For 11 copper interstitials, we calculated maximum shift of a host atom and defect formation energy with PBE in GPAW. The results are in the table.

```
crystal   crystal structure                                                                    defect  max. shift of a host atom (Å)  defect formation energy (eV)
PbS               rock salt                                         Cu interstitial, cell of 33 atoms                            0.3                          1.25
SiGe3                  P3m1                                         Cu interstitial, cell of 37 atoms                            0.0                          1.41
Ga3Sb2As               P3m1                                         Cu interstitial, cell of 25 atoms                            0.2                          1.46
SiGe                   P3m1                                         Cu interstitial, cell of 33 atoms                            0.1                          1.47
SiGe2                 I-4m2                                         Cu interstitial, cell of 31 atoms                            0.0                          1.54
Si3Ge                 P-4m2                                         Cu interstitial, cell of 33 atoms                            0.0                          1.59
GaAlAs2                C222                                         Cu interstitial, cell of 25 atoms                            0.1                          1.68
AlGa2As3              I-4m2  Cu interstitial, +1% biaxial strain in the (001) plane, cell of 31 atoms                            0.1                          1.72
Al4As3P                Amm2                                         Cu interstitial, cell of 33 atoms                            0.1                          1.78
GaF3                   R-3c                                         Cu interstitial, cell of 33 atoms                            0.2                          3.10
Na3BrCl2              P-6m2                                         Cu interstitial, cell of 25 atoms                            0.2                          3.46
```

The defect formation energy is highest for the Cu interstitial in Na3BrCl2, with 3.46 eV, and lowest for the Cu interstitial in PbS, with 1.25 eV. Sorted by defect formation energy, the crystals show no clear pattern in maximum shift of a host atom.

All defects are neutral, and their energies refer to exchange of atoms with the pure elements.